### Crystals of space group P4/mmm, with calculated maximum zone-centre phonon frequency without LO shift, formation energy, minimum optical phonon frequency and density

Calculations with PBE in Quantum ESPRESSO 7.5 gave the maximum zone-centre phonon frequency without LO shift, formation energy, minimum optical phonon frequency and density of the 7 crystals of space group P4/mmm listed here.

| crystal | max. phonon at Γ, no LO shift (cm⁻¹) | formation energy (eV/atom) | min. optical phonon at Γ (cm⁻¹) | density (g/cm³) |
|---|---|---|---|---|
| Li2ClF | 478.4 | -2.26 | -257 | 2.141 |
| InHF2 | 1734.0 | -1.57 | 51 | 3.805 |
| RbGeIBr2 | 70.4 | -1.08 | -91 | 3.979 |
| BaCa2PbS | 302.1 | -1.03 | -55 | 4.297 |
| CdPbCl4 | 221.0 | -1.04 | -82 | 4.810 |
| TiTaAl5Co | 365.7 | -0.23 | 55 | 5.778 |
| Li2PbAsN | 493.9 | -0.04 | -30 | 6.272 |

Of the crystals listed, Li2PbAsN had the highest formation energy, -0.04 eV/atom, and Li2ClF had the lowest formation energy, -2.26 eV/atom. The table showed a tendency for crystals of higher density to have a higher formation energy. The tendency did not hold for CdPbCl4 and BaCa2PbS. With a higher density (4.810 g/cm³ against 4.297 g/cm³), CdPbCl4 nevertheless had the lower formation energy of the two (-1.04 eV/atom against -1.03 eV/atom). PBE usually gives volumes slightly larger than measured ones, so the densities here were expected to be slightly too low. In the table of phonon frequencies, negative values stood for imaginary frequencies, which showed that the structure was not stable in this form. Whether every one of these crystals can be made was not shown by these calculations. Some of them exist only on paper.